**Table of formation energy and mean nearest-neighbour distance for crystals that contain hafnium**

Calculations with PBEsol in GPAW 26.7.0 gave the formation energy and mean nearest-neighbour distance of 8 crystals that contain hafnium. The table shows the results. The mean atomic mass is set by the formula of each crystal. The calculations do not affect it.

| crystal | formation energy (eV/atom) | mean atomic mass (u) | mean nearest-neighbour distance (Å) |
|---|---|---|---|
| Hf4Sn3 (P6/mmm) | -0.138 | 152.87 | 2.844 |
| HfTaSi2 (Pmmn) | -0.423 | 103.90 | 2.622 |
| Hf3P2S3 (P-62m) | -1.203 | 86.70 | 2.544 |
| HfTi2TaSi4 (Pmmm) | -0.494 | 70.94 | 2.594 |
| HfNb2N3 (P-3m1) | -1.432 | 67.72 | 2.204 |
| ZrHf2SiO8 (Pmm2) | -3.039 | 50.36 | 1.985 |
| Y4HfTi2SnO14 (C2/m) | -3.283 | 44.21 | 2.043 |
| HfTi2SiO8 (Pmm2) | -3.028 | 35.86 | 1.884 |

The mean atomic mass tends to follow the mean nearest-neighbour distance. When the mean nearest-neighbour distance is larger, the mean atomic mass is mostly higher. HfTi2TaSi4 and Hf3P2S3 break the pattern. The mean nearest-neighbour distance is 2.594 Å for HfTi2TaSi4 and 2.544 Å for Hf3P2S3. The mean atomic mass is 70.94 u for HfTi2TaSi4 and 86.70 u for Hf3P2S3, so that of HfTi2TaSi4 is lower. Hf4Sn3 has the largest mean nearest-neighbour distance in the table, 2.844 Å. HfTi2SiO8 has the smallest, 1.884 Å.